Surface energy, work function and density of states near the Fermi level in films with (0001) faces

The table lists the surface energy, work function and density of states near the Fermi level of 8 films with (0001) faces, calculated with PBE in VASP 6.6.1.

```json
[
  {"crystal": "Rh(0001)", "crystal structure": "hcp", "film": "17.5 Å", "surface energy (J/m²)": 2.0, "work function (eV)": 5.22, "DOS within 0.2 eV of the Fermi level (states/eV per atom)": 1.869},
  {"crystal": "Ni3S2(0001)", "crystal structure": "R32", "film": "4.8 Å", "surface energy (J/m²)": 1.2, "work function (eV)": 5.28, "DOS within 0.2 eV of the Fermi level (states/eV per atom)": 1.281},
  {"crystal": "Tc(0001)", "crystal structure": "hcp", "film": "17.6 Å", "surface energy (J/m²)": 2.2, "work function (eV)": 4.64, "DOS within 0.2 eV of the Fermi level (states/eV per atom)": 0.852},
  {"crystal": "Nb3Te4(0001)", "crystal structure": "P6_3/m", "film": "7.3 Å", "surface energy (J/m²)": 0.8, "work function (eV)": 4.41, "DOS within 0.2 eV of the Fermi level (states/eV per atom)": 0.704},
  {"crystal": "TaSi2(0001)", "crystal structure": "P6_222", "film": "15.4 Å", "surface energy (J/m²)": 2.3, "work function (eV)": 4.22, "DOS within 0.2 eV of the Fermi level (states/eV per atom)": 0.628},
  {"crystal": "Tl(0001)", "crystal structure": "hcp", "film": "11.1 Å", "surface energy (J/m²)": 0.3, "work function (eV)": 3.43, "DOS within 0.2 eV of the Fermi level (states/eV per atom)": 0.467},
  {"crystal": "Li3Al2(0001)", "crystal structure": "R-3m", "film": "9.4 Å", "surface energy (J/m²)": 1.9, "work function (eV)": 4.17, "DOS within 0.2 eV of the Fermi level (states/eV per atom)": 0.450},
  {"crystal": "LiAg2(0001)", "crystal structure": "P-3m1", "film": "13.6 Å", "surface energy (J/m²)": 0.6, "work function (eV)": 3.98, "DOS within 0.2 eV of the Fermi level (states/eV per atom)": 0.299}
]
```

The table shows a tendency for the density of states near the Fermi level to rise with the work function. Although Ni3S2(0001) has a larger work function than Rh(0001) (5.28 eV and 5.22 eV), its density of states near the Fermi level of 1.281 states/eV per atom is lower than the 1.869 states/eV per atom of Rh(0001). Of the crystals listed, Rh(0001) has the highest density of states near the Fermi level (1.869 states/eV per atom) and LiAg2(0001) the lowest (0.299 states/eV per atom).